**Crystals of space group P-3m1 that contain sulfur: mean nearest-neighbour distance, effective hole mass and effective electron mass**

I calculated the mean nearest-neighbour distance, effective hole mass and effective electron mass of 15 crystals of space group P-3m1 that contain sulfur with r2SCAN in VASP 6.6.1, and the results are in the table below. The mean atomic mass in the table is not a result of the calculations. It follows directly from the formula.

| crystal | mean nearest-neighbour distance (Å) | mean atomic mass (u) | hole mass (mₑ) | electron mass (mₑ) |
|---|---|---|---|---|
| ScGa2InS6 | 2.45 | 49.16 | 0.22 | 0.14 |
| SrAg2S2 | 2.72 | 73.50 | 0.44 | 0.19 |
| Cd2PbS3 | 2.78 | 88.03 | 0.55 | 0.24 |
| AlInCu2S4 | 2.22 | 49.64 | 0.77 | 0.35 |
| CsAu3S2 | 2.58 | 131.32 | 0.59 | 0.38 |
| Sr3SeS2 | 3.05 | 67.66 | 0.58 | 0.41 |
| Ca3SeS2 | 2.88 | 43.89 | 0.54 | 0.42 |
| SrCa2S3 | 2.89 | 43.99 | 0.54 | 0.42 |
| Mg2PbS3 | 2.68 | 58.66 | 0.42 | 0.42 |
| Zr2SN2 | 2.28 | 48.50 | 0.46 | 0.43 |
| Hf2SN2 | 2.25 | 83.41 | 0.43 | 0.44 |
| CsLi3S2 | 2.50 | 36.31 | 2.53 | 0.44 |
| Ca2MgS3 | 2.74 | 33.44 | 0.56 | 0.45 |
| Zr2As2S | 2.64 | 72.87 | 0.46 | 0.50 |
| La2SO2 | 2.54 | 68.38 | 1.58 | 0.97 |

In this table, the effective electron mass and the effective hole mass are not related in any clear way.